The volume per atom, formation energy and density of 16 crystals of space group Cm are given below. These values come from calculations with PBEsol in the unnamed code.

| crystal | volume per atom (Å³) | formation energy (eV/atom) | density (g/cm³) |
|---|---|---|---|
| YAl2InO6 | 11.264 | -2.71 | 5.21 |
| ScInO3 | 12.496 | -2.54 | 5.52 |
| ZrTiPb2O6 | 13.590 | -2.45 | 7.94 |
| YSc2AlN4 | 11.374 | -1.69 | 4.78 |
| Zr3HfSi8 | 16.196 | -0.74 | 5.78 |
| AlGa7N8 | 11.259 | -0.70 | 5.78 |
| ZnCdHg4S6 | 24.081 | -0.37 | 6.74 |
| AlGaIn3N5 | 13.484 | -0.36 | 6.30 |
| TaWSi2Ge2 | 14.610 | -0.30 | 10.73 |
| GaIn3P4 | 23.993 | -0.24 | 4.66 |
| Al7Sb4As3 | 26.287 | -0.23 | 4.06 |
| Ge2BiSb3Se8 | 26.782 | -0.20 | 5.98 |
| AlGa3GeSb2Te | 27.557 | -0.13 | 5.12 |
| Cu4SiGeTe6 | 25.792 | -0.05 | 6.01 |
| InCuAg | 16.396 | 0.02 | 9.66 |
| Si3Pb2 | 27.138 | 0.37 | 6.10 |

Next we compare the volume per atom with the formation energy. Crystals with a larger volume per atom mostly have a higher formation energy as well. An exception to the trend: Al7Sb4As3 has a larger volume per atom than InCuAg (26.287 Å³ against 16.396 Å³), but a lower formation energy (-0.23 eV/atom against 0.02 eV/atom). We find the same kind of exception for ScInO3 and AlGa7N8. Here ScInO3 has the larger volume per atom, 12.496 Å³ compared with 11.259 Å³. Its formation energy should then follow the tendency. Instead, the formation energy of ScInO3 is lower, at -2.54 eV/atom compared with -0.70 eV/atom for AlGa7N8.